Notes on crystals of space group C2/m: minimum optical phonon frequency, transverse speed of sound and Poisson's ratio

The table below covers 12 crystals of space group C2/m. Its columns give the minimum optical phonon frequency, transverse speed of sound and Poisson's ratio. None of these values was measured. They come from MACE-MPA-0 calculations in MACE.

| crystal | min. optical phonon at Γ (cm⁻¹) | transverse speed of sound (km/s) | Poisson's ratio |
|---|---|---|---|
| Sr2LaTaP4 | -62 | 2.68 | 0.260 |
| Co4NiPt2 | 80 | 2.70 | 0.313 |
| MgMoPb2O6 | -31 | 2.60 | 0.317 |
| NbW6 | 97 | 2.82 | 0.324 |
| Hf3WO8 | 80 | 2.91 | 0.331 |
| Zn6GeO7 | -163 | 2.86 | 0.341 |
| GaInAu2O4 | 44 | 2.02 | 0.345 |
| GaBiO3 | 40 | 2.08 | 0.358 |
| AgAu3Pd4 | 58 | 1.74 | 0.362 |
| Cs2CuAgO2 | 33 | 1.10 | 0.362 |
| Al3CoNiPt | 71 | 2.46 | 0.371 |
| Ta4NbMo | 111 | 1.85 | 0.394 |

Crystals with a higher transverse speed of sound tend to have a lower Poisson's ratio. Take Hf3WO8 and Sr2LaTaP4. The transverse speed of sound of Hf3WO8 is higher, 2.91 km/s against 2.68 km/s. But its Poisson's ratio is higher, 0.331 against 0.260. Ta4NbMo has the highest Poisson's ratio in the table, at 0.394. Sr2LaTaP4 has the lowest Poisson's ratio, at 0.260. In the phonon table, watch for negative numbers. Each one stands for an imaginary frequency. If any appear, the structure is not stable in this form.